# Crystals that contain silicon compared by elastic constant C13, elastic constant C44 and density

Using UPET 0.3.1 with PET-OMAD-S, we obtained the elastic constant C13, elastic constant C44 and density of 14 crystals that contain silicon, listed in the table below.

```
crystal      structure  C13 (GPa)  C44 (GPa)  density (g/cm³)
Nb2SiAs       P6_3/mmc     128.40     135.17            6.977
HfTi2Ta2Si5        R3m     120.46      97.69            7.741
Si5C             I-4m2      82.85      77.56            2.581
Pd4SiGe            P-6     152.31      75.76           10.170
TaPt6SiGe          P-6     193.43      74.02           17.490
Hf4ZnSi           I422      85.74      72.87           12.055
Si9Ge              I-4      61.58      61.45            2.667
Si5Ge6Sn         P-4m2      50.97      45.87            4.313
BaGaSiH           P3m1      27.34      41.09            4.902
Si5Sn3             R3m      35.94      24.85            4.116
SiSn             P-3m1      39.20      21.96            4.606
Ag4HgRh2Si         R3m      94.00      20.60           11.501
Na4HgRh2Si         R3m      26.03      11.84            6.145
LaIn3Si2        P6/mmm      49.10       6.30            6.308
```

Of all entries, TaPt6SiGe has the highest elastic constant C13, 193.43 GPa, and Na4HgRh2Si the lowest, 26.03 GPa. The table shows a tendency for the elastic constant C44 to rise along with the elastic constant C13. Compare Ag4HgRh2Si and Si5Ge6Sn: the elastic constant C13 is 94.00 GPa for Ag4HgRh2Si and 50.97 GPa for Si5Ge6Sn, while the elastic constant C44 is 20.60 GPa and 45.87 GPa. Against the tendency, the elastic constant C44 of Ag4HgRh2Si is lower. Likewise, TaPt6SiGe has a higher elastic constant C13 than HfTi2Ta2Si5 (193.43 GPa against 120.46 GPa), and still its elastic constant C44 is lower: 74.02 GPa for TaPt6SiGe, 97.69 GPa for HfTi2Ta2Si5.